# Maximum gap near the Fermi level, change in volume per atom and distance to the site's neighbours computed for a set of point defects in crystals that contain barium

Using PBE in GPAW, we computed the maximum gap near the Fermi level, change in volume per atom and distance to the site's neighbours of 15 point defects in crystals that contain barium. The table summarizes these results.

```
crystal     crystal structure                                                                defect  max. gap near the Fermi level (eV)  change in volume (%)  mean distance to neighbours (Å)
BaF2                 fluorite                                                              12.5% Cs                               6.541                  3.38                             2.94
BaGeF6                   R-3m  Al-doped, +1.6% biaxial strain in the (0001) plane, cell of 32 atoms                               5.546                  0.01                             1.83
BaZr2PbO6                Pmm2                                                              8.33% Cl                               3.063                  4.86                             2.55
Ba2ZrSnO6              P4/mmm                                            In-doped, cell of 40 atoms                               2.473                  1.21                             2.17
Ba3SrS4                 Pm-3m                                            Mg-doped, cell of 32 atoms                               2.322                  0.46                             3.13
BaI2                    P-62m                                                              16.7% Se                               1.918                 -3.52                             3.25
BaLi4Se2I2             P4/mmm                                                              12.5% Cl                               1.865                 -0.71                             2.60
BaCa2AsP                 P4mm                                            Te-doped, cell of 30 atoms                               1.625                  2.90                             3.11
BaTiO3                   Amm2                                                                25% Ni                               1.281                 -2.55                             1.92
BaSrTi2O6                Amm2                                                               8.33% N                               0.970                  2.96                             2.00
BaCu2Se2               I4/mmm                                            Cl-doped, cell of 25 atoms                               0.722                  4.31                             3.24
BaAlSiH                  P3m1  Zn-doped, +0.5% biaxial strain in the (0001) plane, cell of 36 atoms                               0.700                 -0.31                             1.76
BaNa2Si4                 Ima2                                            Ca-doped, cell of 28 atoms                               0.585                 -1.11                             3.56
BaHfFe2O6                  R3                                            Co-doped, cell of 30 atoms                               0.290                 -0.54                             2.10
BaCdSbF                P4/nmm                                                              12.5% Te                               0.271                  0.57                             3.07
```

No systematic dependence of the maximum gap near the Fermi level on the distance to the site's neighbours appears in these data. The mean distance to the site's neighbours is 2.15 Å over the 5 crystals that contain oxygen. It is 2.85 Å over the remaining crystals. Ca-doped BaNa2Si4 has the largest distance to the site's neighbours in the table, at 3.56 Å. Zn-doped BaAlSiH has the smallest, at 1.76 Å.